### Calculated electron affinity, band gap and ionisation energy of films that contain silicon

For 14 films that contain silicon we list here the electron affinity, band gap and ionisation energy, which were obtained from calculations with PBE0@PBE, carried out in GPAW. The geometries on which these values rest were obtained earlier by relaxation with PBE.

| crystal | crystal structure | film | electron affinity (eV) | band gap (eV) | ionisation energy (eV) |
|---|---|---|---|---|---|
| Si2CN4(100) | Aea2 | 11.1 Å | 2.0 | 5.87 | 7.833 |
| SiO2(100) | I4_1/amd | 3.5 Å | 2.3 | 7.60 | 9.878 |
| Y2Si2O7(110) | C2/m | 10.8 Å | 1.4 | 6.63 | 8.026 |
| ZnSiN2(11-20) | R3m | 4.6 Å | 3.9 | 3.02 | 6.959 |
| SiGeO4(010) | Cmmm | 6.2 Å | 4.8 | 4.97 | 9.733 |
| MgSiN2(11-20) | P3m1 | 9.3 Å | 2.3 | 3.73 | 6.030 |
| Si3N4(0001) | P6_3/m | 4.4 Å | 3.8 | 3.35 | 7.143 |
| SiGe5(100) | I-4m2 | 6.1 Å, H-capped | 2.7 | 2.62 | 5.367 |
| SiSe2(110) | I-42d | 10.0 Å | 3.6 | 3.67 | 7.241 |
| ZrSiO4(110) | I4_1/amd | 7.1 Å | 2.6 | 6.88 | 9.438 |
| MgSiO3(0001) | R-3 | 9.1 Å | 0.6 | 6.27 | 6.909 |
| SiGe(0001) | R-3m | 19.4 Å, H-capped | 3.2 | 2.01 | 5.192 |
| SiC(110) | zinc blende | 7.8 Å, H-capped | 2.4 | 3.69 | 6.076 |
| Si3Ge(11-20) | P3m1 | 3.9 Å, H-capped | 2.0 | 4.31 | 6.357 |

A tendency can be seen between the two properties, in that a higher ionisation energy usually comes with a larger band gap. A departure from this tendency is seen for ZnSiN2(11-20) and MgSiN2(11-20). Of the two, ZnSiN2(11-20) has the higher ionisation energy, 6.959 eV compared with 6.030 eV, whereas its band gap, 3.02 eV, is smaller than the 3.73 eV of MgSiN2(11-20). Among the 5 crystals that contain oxygen, the ionisation energy is 8.797 eV on average, while the remaining crystals give a mean of 6.466 eV.